Let me start with what is in the table: 7 crystals of space group Fm-3m and their density, density of states near the Fermi level and volume per atom, each value from a VASP calculation with r2SCAN.

```
crystal,density (g/cm³),DOS within 0.2 eV of the Fermi level (states/eV per atom),volume per atom (Å³)
Tl2WCl6,5.6,1.19,26.4
Ge3Sn,6.8,0.57,20.7
Cs2TaBr6,4.8,1.17,35.5
KNb2BiO6,6.7,0.37,13.1
ZrNbPb2O6,8.3,0.39,13.9
AlAg3,8.7,0.26,16.7
Pd3Sn,11.3,0.40,16.1
```

Nothing in the table has a density of states near the Fermi level above that of Tl2WCl6, 1.19 states/eV per atom, or below that of AlAg3, 0.26 states/eV per atom. Broadly, crystals with a higher density of states near the Fermi level also have a larger volume per atom, though not every pair follows this. Take ZrNbPb2O6 and AlAg3, though. The density of states near the Fermi level of ZrNbPb2O6 is higher, 0.39 states/eV per atom to 0.26 states/eV per atom, but its volume per atom, at 13.9 Å³, is smaller than the 16.7 Å³ of AlAg3. Look at Tl2WCl6 and Cs2TaBr6. Their density of states near the Fermi level is nearly the same (1.19 states/eV per atom, 1.17 states/eV per atom), but the volume per atom is not: 26.4 Å³ for Tl2WCl6, 35.5 Å³ for Cs2TaBr6.